Work function, surface energy and maximum atomic spin moment of films with (010) faces

Using PBE in Quantum ESPRESSO, the work function, surface energy and maximum atomic spin moment were calculated for 10 films with (010) faces, and the results are tabulated below.

```
crystal       crystal structure    film  work function (eV)  surface energy (J/m²)  max. spin moment of an atom (μB)
MgCu2O3(010)               Pmmn   4.8 Å                 5.5                    1.3                             0.223
CrAs(010)                  Pnma   3.6 Å                 5.1                    0.7                             2.628
CoNiPt(010)                Imm2   9.1 Å                 4.9                    2.2                             2.050
Fe2Co(010)                 Fmmm  10.1 Å                 4.9                    2.3                             2.790
FeCo(010)                  Cmme   4.0 Å                 4.8                    2.2                             2.794
CoNiCu(010)                Imm2   3.6 Å                 4.8                    2.0                             1.907
Ni2Pt(010)               P2_1/m   6.7 Å                 4.7                    2.0                             0.901
Co3NiCu(010)               Imm2   5.3 Å                 4.7                    2.2                             1.949
CrFeTe2(010)               Imm2   5.7 Å                 4.6                    0.7                             3.619
Co4Pd(010)                 Immm   3.5 Å                 4.6                    2.2                             1.945
```

Sorting by work function does not bring the maximum atomic spin moment into any clear order. Crystals that contain iron (3 in the table) average 3.068 μB in maximum atomic spin moment, and the rest 1.658 μB.